# Calculated distance to the site's neighbours and change in volume per atom of lead-doped crystals

For 20 lead-doped crystals, the distance to the site's neighbours and change in volume per atom were calculated with PET-OMAD-S. The calculations were run in UPET 0.3.1, and the results are collected in the table below.

| crystal | crystal structure | defect | mean distance to neighbours (Å) | change in volume (%) |
|---|---|---|---|---|
| Mg3Sc | Cu3Au type | Pb-doped, cell of 32 atoms | 3.1697 | -0.2 |
| Ag3Bi | Cu3Au type | Pb-doped, cell of 32 atoms | 3.0172 | -0.1 |
| LuNiBi | I-4m2 | Pb-doped, −1% biaxial strain in the (001) plane, cell of 24 atoms | 2.7310 | -0.1 |
| SnTe | I4/mmm | Pb-doped, +1% biaxial strain in the (001) plane, cell of 32 atoms | 3.1979 | 0.2 |
| AuSb2 | Pa-3 | Pb-doped, cell of 24 atoms | 2.8777 | 0.4 |
| La2Sb | I4/mmm | Pb-doped, cell of 30 atoms | 3.4082 | 0.4 |
| Cd6SnSb | P4/mmm | Pb-doped, cell of 32 atoms | 3.1731 | 0.5 |
| Ti3AlC | Pm-3m | Pb-doped, cell of 40 atoms | 2.9959 | 0.7 |
| InSb | zinc blende | Pb-doped, cell of 32 atoms | 2.9131 | 0.8 |
| GaIn3As2P2 | Cm | Pb-doped, cell of 32 atoms | 2.6725 | 0.8 |
| GaInAsP | P-4m2 | Pb-doped, +1.5% biaxial strain in the (001) plane, cell of 32 atoms | 2.6855 | 1.5 |
| ZrAs | P6_3/mmc | Pb-doped, cell of 32 atoms | 2.9198 | 1.5 |
| SiGe | R3m | Pb-doped, cell of 42 atoms | 2.6155 | 1.5 |
| InCuSe2 | P-4m2 | Pb-doped, cell of 32 atoms | 2.8400 | 1.5 |
| PdPt | R-3m | Pb-doped, cell of 32 atoms | 2.8062 | 1.6 |
| CuInS2 | P-4m2 | Pb-doped, cell of 32 atoms | 2.7365 | 1.8 |
| TaNbC2 | P-6m2 | Pb-doped, cell of 36 atoms | 2.5103 | 2.1 |
| AlPt | P2_13 | Pb-doped, cell of 32 atoms | 2.7532 | 2.6 |
| Al3Ga2InN6 | Cm | Pb-doped, cell of 24 atoms | 2.1526 | 4.2 |
| ScAlN2 | C2/m | Pb-doped, cell of 24 atoms | 2.3097 | 6.0 |

The change in volume per atom ranges from -0.2 % for Pb-doped Mg3Sc to 6.0 % for Pb-doped ScAlN2. Crystals with a larger distance to the site's neighbours tend to have a smaller change in volume per atom. Pb-doped ZrAs and Pb-doped LuNiBi run against this tendency. Pb-doped ZrAs has the larger distance to the site's neighbours (2.9198 Å against 2.7310 Å), yet its change in volume per atom is larger (1.5 % against -0.1 %). Pb-doped PdPt and Pb-doped GaIn3As2P2 likewise do not follow the tendency. With 2.8062 Å, Pb-doped PdPt has a larger distance to the site's neighbours than Pb-doped GaIn3As2P2, which reaches 2.6725 Å. The change in volume per atom of Pb-doped PdPt is nonetheless larger, at 1.6 % against 0.8 %.